## Data set on crystals of three elements, with density, volume per atom and elastic constant C11

For 19 crystals of three elements, density, volume per atom and elastic constant C11 were calculated with PBE+D3(BJ) in VASP 6.6.1 and are given in the table. Mean atomic masses were taken from the formulas and were not a result of the calculations.

```
crystal         structure  mean atomic mass (u)  density (g/cm³)  volume per atom (Å³)  C11 (GPa)
K3HI2              P4/mmm                  62.0             2.48                 41.61         21
ZrPCl                P3m1                  52.5             3.81                 22.92        105
MoTeSe                R3m                 100.8             7.70                 21.75        159
Mg2AsI                R3m                  62.6             3.39                 30.64         59
ReSnS4              P-6m2                  72.2             6.11                 19.62        155
GaInS2              P-3m1                  62.2             4.33                 23.82         88
Au2WS4              P-42m                 100.9             6.98                 24.01        112
In4Se3S              P3m1                  91.0             5.28                 28.61         64
MgAgF3   cubic perovskite                  37.8             5.14                 12.23        153
AlInTe2             P-6m2                  99.3             5.05                 32.64         61
Al2BiAs             P-4m2                  84.5             5.17                 27.11        103
Hf2Se3S             P-3m1                 104.3             7.36                 23.53        126
Ga2TeSe              P3m1                  86.5             5.31                 27.06         77
ZnSnS3               P3m1                  56.1             4.19                 22.21        101
Zn2NCl                R3m                  45.1             4.51                 16.59        138
TiPI                 P3m1                  68.6             4.98                 22.86        106
LaInTe3              P3m1                 127.3             5.71                 37.05         48
PtSeS               P-3m1                 102.0             9.21                 18.40        208
NbTeSe              P-3m1                  99.8             7.08                 23.41        122
```

Of the crystals listed, PtSeS had the highest elastic constant C11, 208 GPa, and K3HI2 the lowest elastic constant C11, 21 GPa. A tendency showed between volume per atom and elastic constant C11: as one rose, the other mostly fell. Against this tendency, Au2WS4 had a larger volume per atom than ZnSnS3 (24.01 Å³ and 22.21 Å³) but a higher elastic constant C11 (112 GPa and 101 GPa).